### Calculated elastic constant C33, band gap and elastic constant C44 across crystals of space group R3

For 15 crystals of space group R3, the table gives the elastic constant C33, band gap and elastic constant C44 that the unnamed code yields at the PBEsol level.

```
crystal	C33 (GPa)	band gap (eV)	C44 (GPa)
Al3InO6	355.30	3.65	104.2
LaScAlGaO6	276.85	4.58	79.9
Lu4ScAl2GaO12	237.98	3.61	79.4
Lu2MgHfO6	195.66	4.48	72.8
AlIn3O6	240.16	1.74	71.5
Li7SbO6	167.57	3.75	71.4
NaHf2BiO6	176.30	3.19	71.3
La4Y2O9	142.71	3.93	65.5
GaInO3	208.19	1.62	49.6
MgTiZnSnO6	219.73	2.78	44.5
La2GaInO6	164.15	3.19	37.6
Al7As6P	144.33	1.35	35.7
PbSb2O6	151.40	0.99	31.6
SrZnSn2O6	145.05	1.70	29.1
AlGaIn2Se6	106.91	0.00	16.3
```

A larger band gap tends to go with a higher elastic constant C44 in this set. An exception is Lu2MgHfO6, whose band gap of 4.48 eV is larger than that of Al3InO6 (3.65 eV), while its elastic constant C44, 72.8 GPa, is lower than that of Al3InO6, 104.2 GPa. Splitting the table, we find a mean band gap of 3.90 eV for the 3 crystals that contain lanthanum and of 2.40 eV for all others.